The density, lattice parameter a and band gap of 7 crystals of space group P-31m were calculated with revTPSS. The program was VASP 6.6.1. The results are in the table.

```
crystal  density (g/cm³)  a (Å)  band gap (eV)
CaSb2O6              5.1  5.278           3.02
HgAs2O6              7.0  4.916           0.86
PbAs2O6              6.5  4.932           2.28
BaSb2O6              5.5  5.347           3.21
PbSb2O6              6.8  5.337           2.02
W2C                 17.1  5.200           0.00
SrSb2O6              5.3  5.314           3.12
```

BaSb2O6 has the largest band gap in the table, 3.21 eV. The smallest band gap belongs to W2C, with 0.00 eV. Crystals with a larger band gap mostly have a lower density. The trend has exceptions. One is BaSb2O6. Its band gap is 3.21 eV, above the 3.02 eV of CaSb2O6. But its density, 5.5 g/cm³, is higher than the 5.1 g/cm³ of CaSb2O6. Split the table in two. The 4 crystals that contain antimony have a mean band gap of 2.84 eV. The rest have 1.05 eV. Consider CaSb2O6 3.02 eV, SrSb2O6 3.12 eV, BaSb2O6 3.21 eV. Only one element is replaced, by the next one down the group. The band gap goes up every time.